The calculated longitudinal speed of sound, Young's modulus, bulk modulus and volume per atom of a set of crystals of space group Fm-3m that contain nitrogen

For each of 6 crystals of space group Fm-3m that contain nitrogen, the table gives the longitudinal speed of sound, Young's modulus, bulk modulus and volume per atom, computed with PET-OMAD-S using the UPET 0.3.1 code.

```
crystal,longitudinal speed of sound (km/s),Young's modulus (GPa),bulk modulus (GPa),volume per atom (Å³)
La6AlInN2,4.083,79.35,65,26.23
Sr6BiAsN2,4.344,95.35,42,26.64
Sr6BiPN2,4.500,97.77,43,26.32
Sr6BiSbN2,4.514,102.07,51,27.32
Sc6In2CN,6.593,196.16,103,17.73
ZrHf6InN8,5.980,357.96,257,11.59
```

Where the volume per atom is larger, the bulk modulus is usually lower. The trend is not without exceptions. The volume per atom of Sr6BiSbN2 is larger than that of Sr6BiAsN2, 27.32 Å³ compared with 26.64 Å³, but the bulk modulus of Sr6BiSbN2 is higher: 51 GPa against 42 GPa.